Maximum zone-centre phonon frequency without LO shift, formation energy, minimum optical phonon frequency and effective hole mass of crystals of space group Fm-3m that contain chlorine

Below are maximum zone-centre phonon frequency without LO shift, formation energy, minimum optical phonon frequency and effective hole mass for 9 crystals of space group Fm-3m that contain chlorine. Every value is a calculated result. The calculations used PBEsol and were run in VASP.

```
crystal,"max. phonon at Γ, no LO shift (cm⁻¹)",formation energy (eV/atom),min. optical phonon at Γ (cm⁻¹),hole mass (mₑ)
Li2TlBiCl6,273,-0.999,-166.58,0.16
K2AgSbCl6,283,-1.250,-61.21,0.35
K2CuAsCl6,287,-1.190,-42.14,0.35
Rb2AgSbCl6,278,-1.292,-47.41,0.35
Rb2AgBiCl6,282,-1.333,-51.24,0.38
LiTlCl3,233,-0.904,-178.36,0.51
MgAg6Cl8,261,-0.717,32.04,0.66
Cs2LaAgCl6,288,-1.898,-32.27,0.83
K3PCl6,289,-1.377,-64.90,1.35
```

The formation energy and the maximum zone-centre phonon frequency without LO shift mostly move in opposite directions. Where the formation energy is higher, the maximum zone-centre phonon frequency without LO shift is usually lower. Compare K2CuAsCl6 with Rb2AgSbCl6. The formation energy is −1.190 eV/atom for K2CuAsCl6 and −1.292 eV/atom for Rb2AgSbCl6, so it is higher for K2CuAsCl6. The maximum zone-centre phonon frequency without LO shift is 287 cm⁻¹ for K2CuAsCl6 and 278 cm⁻¹ for Rb2AgSbCl6, which is higher for K2CuAsCl6. The formation energy is highest for MgAg6Cl8 (−0.717 eV/atom) and lowest for Cs2LaAgCl6 (−1.898 eV/atom). In the phonon table, a negative frequency is the convention for an imaginary one. Any imaginary frequency indicates that this form of the structure is unstable. Some of the crystals listed exist only on paper. These calculations cannot show whether all of them can be made.